The table lists the work function and density of states near the Fermi level of 8 films that contain platinum, calculated with PBE in CP2K 2026.2. The geometries come from a prior relaxation with LDA.

```
crystal         crystal structure    film  work function (eV)  DOS within 0.2 eV of the Fermi level (states/eV per atom)
LuPtBi(110)          half-Heusler  11.5 Å                 3.7                                                       0.18
NiPtSi2(110)               Pmc2_1   8.8 Å                 4.8                                                       0.36
InPt2As(100)               Pmn2_1   7.4 Å                 4.6                                                       0.37
Pt2SiGe(010)               Pmc2_1  11.9 Å                 4.6                                                       0.42
CuPtSn2(10-10)              P-3m1   7.1 Å                 4.2                                                       0.44
Pt3Se4S2(010)                  Cm   7.4 Å                 5.0                                                       0.52
CuPt(110)                    P4mm   5.8 Å                 5.3                                                       0.91
PdPt(100)                  P4/nmm   8.2 Å                 5.1                                                       2.02
```

The density of states near the Fermi level ranges from 0.18 states/eV per atom for LuPtBi(110) to 2.02 states/eV per atom for PdPt(100). Most crystals with a higher density of states near the Fermi level also have a larger work function, with some exceptions. The trend does not always hold. CuPtSn2(10-10) has a higher density of states near the Fermi level than NiPtSi2(110) (0.44 states/eV per atom against 0.36 states/eV per atom), yet its work function is smaller: 4.2 eV compared with 4.8 eV.